Calculated effective electron mass, effective hole mass and band gap for crystals of space group Pm that contain sulfur

I ran PBE calculations in GPAW for 14 crystals of space group Pm that contain sulfur, and the table collects their effective electron mass, effective hole mass and band gap.

| crystal | electron mass (mₑ) | hole mass (mₑ) | band gap (eV) |
|---|---|---|---|
| GaTlTeS | 0.22 | 0.89 | 0.33 |
| Ga4Te2SeS | 0.33 | 0.83 | 0.81 |
| Li2Al2Se3S | 0.20 | 0.77 | 1.03 |
| Hg2Pb2Se3S | 0.14 | 0.63 | 0.43 |
| Cd3Sn2PbS6 | 0.43 | 0.56 | 0.57 |
| Zn3GeTeSe2S | 0.31 | 0.56 | 0.72 |
| Mg2Zn2TeSeS2 | 0.18 | 0.47 | 1.05 |
| MgZn3SeS3 | 0.17 | 0.41 | 1.93 |
| MgCd3SeS3 | 0.15 | 0.39 | 1.24 |
| Zn2Cd2SeS3 | 0.12 | 0.34 | 0.89 |
| Zn2Pb2Se3S | 0.26 | 0.34 | 0.38 |
| Zn4TeSeS2 | 0.13 | 0.31 | 0.86 |
| Zn8Te5Se2S | 0.09 | 0.19 | 0.56 |
| ZnCd5Se5S | 0.06 | 0.17 | 0.51 |

Of all entries, GaTlTeS has the largest effective hole mass, at 0.89 mₑ, and ZnCd5Se5S has the smallest, at 0.17 mₑ. As a rule, the larger the effective electron mass, the larger the effective hole mass, although the trend is not strict. Zn2Pb2Se3S does not fit the trend. Compared with Hg2Pb2Se3S, its effective electron mass is larger (0.26 mₑ against 0.14 mₑ), while its effective hole mass is smaller (0.34 mₑ against 0.63 mₑ). Averaged over the 8 crystals that contain zinc, the effective hole mass is 0.35 mₑ, against 0.68 mₑ for the rest.

Band gaps from PBE usually fall below the measured ones. Whether these crystals can all be made is outside what the calculations show, and a few of them exist only on paper.